To get a feel for how such data can be read, we start from a table of 6 crystals that contain aluminium. Their net spin moments per atom were calculated with PBE+D2 in Quantum ESPRESSO. Before these calculations, the crystal structures had already been relaxed with a different method, PBEsol. We should keep in mind that the mean atomic mass is fixed by the formula and is therefore not a calculated result.

| crystal | mean atomic mass (u) | net moment per atom (μB) |
|---|---|---|
| Cr4AlSnC2 (P-6m2) | 47 | 0.1 |
| AlFe3C (Pm-3m) | 41 | 0.6 |
| AlFeCo2 (Cmmm) | 50 | 1.2 |
| AlFeCo2 (Cmcm) | 50 | 1.2 |
| AlFeCo2 (Heusler) | 50 | 1.2 |
| FeAl2O4 (spinel) | 25 | 0.0 |

The mean net spin moment per atom is 1.2 μB for the 3 crystals that contain cobalt and 0.2 μB for the crystals that remain. As a rule of thumb for this table, a larger net spin moment per atom mostly comes with a higher mean atomic mass, even if not every pair of crystals follows it. The comparison of AlFe3C with Cr4AlSnC2 goes against the trend. Although AlFe3C has the larger net spin moment per atom of the two, 0.6 μB rather than 0.1 μB, its mean atomic mass is lower: 41 u against 47 u.